Density of states near the Fermi level and mean nearest-neighbour distance across a set of films with (100) faces

For 12 films with (100) faces we list here the density of states near the Fermi level and mean nearest-neighbour distance, which were obtained from calculations with r2SCAN, carried out in VASP 6.6.1.

```
crystal,crystal structure,film,DOS within 0.2 eV of the Fermi level (states/eV per atom),mean nearest-neighbour distance (Å)
Hf2SiC(100),Imm2,9.3 Å,0.68,2.185
LuCoCuP2(100),I-4m2,7.5 Å,0.47,2.324
GaIn2Te3(100),C2/m,12.8 Å,0.35,2.905
NiPdSiGe(100),Pmn2_1,6.7 Å,0.39,2.315
ZnAl4Ni(100),I422,15.1 Å,0.34,2.448
NiRuSiGe(100),P2_1,4.6 Å,0.57,2.332
ZrCuSiP(100),P4/nmm,3.6 Å,0.35,2.371
Ti2Cu(100),I4/mmm,5.8 Å,1.12,2.679
PtRu(100),Pmn2_1,8.2 Å,1.37,2.578
Cu5Pt(100),C2/m,20.9 Å,0.32,2.503
KLaNb2O6(100),I-42m,5.6 Å,0.52,2.040
LaOs2Si2(100),I4/mmm,6.3 Å,0.74,2.543
```

The densities of states near the Fermi level range from 0.32 states/eV per atom for Cu5Pt(100) up to 1.37 states/eV per atom for PtRu(100). In this table the mean nearest-neighbour distance does not follow the density of states near the Fermi level in any evident manner.